# Calculated effective hole mass and band gap for crystals that contain aluminium

For 17 crystals that contain aluminium, the effective hole mass and band gap were calculated with LDA, using SIESTA 5.4.2. The results are given in the following table. Before these calculations, the structures were relaxed with r2SCAN, which is not the method used here.

| crystal | structure | hole mass (mₑ) | band gap (eV) |
|---|---|---|---|
| YSc2AlInN5 | Imm2 | 0.420 | 0.64 |
| Sc2AlBiO6 | R3 | 2.474 | 2.53 |
| ScAl2In3N6 | C2 | 0.589 | 1.71 |
| YSc2Al2N5 | C2/m | 0.458 | 0.65 |
| Al2Ga6AsP7 | P3m1 | 0.294 | 1.17 |
| AlGa2BN4 | Pm | 0.626 | 3.11 |
| ScAl3In4N8 | Pm | 0.632 | 1.19 |
| AlGa6InN8 | Cm | 0.520 | 1.70 |
| Ba2TaAlO6 | Fm-3m | 1.141 | 3.46 |
| Al2SbAs | Pmm2 | 0.188 | 0.91 |
| Al4GaP5 | Imm2 | 0.306 | 1.43 |
| ScZn4AlO7 | P6_3/mmc | 1.234 | 2.06 |
| Al3InP4 | P-4m2 | 0.297 | 1.42 |
| Al5Ga3In4As6P6 | P1 | 0.204 | 0.64 |
| AlGaInN3 | P6_3mc | 0.476 | 1.07 |
| ScAl4GaIn2O12 | P1 | 6.055 | 2.32 |
| Y2Sc4AlIn3N10 | C2 | 0.597 | 1.15 |

- Among these crystals the effective hole mass is largest for ScAl4GaIn2O12 (6.055 mₑ) and smallest for Al2SbAs (0.188 mₑ).
- A larger band gap mostly goes together with a larger effective hole mass in this table.
- One departure from this concerns Al2Ga6AsP7 and YSc2Al2N5. Although the band gap of Al2Ga6AsP7 is larger, at 1.17 eV against 0.65 eV, its effective hole mass is smaller, at 0.294 mₑ against 0.458 mₑ.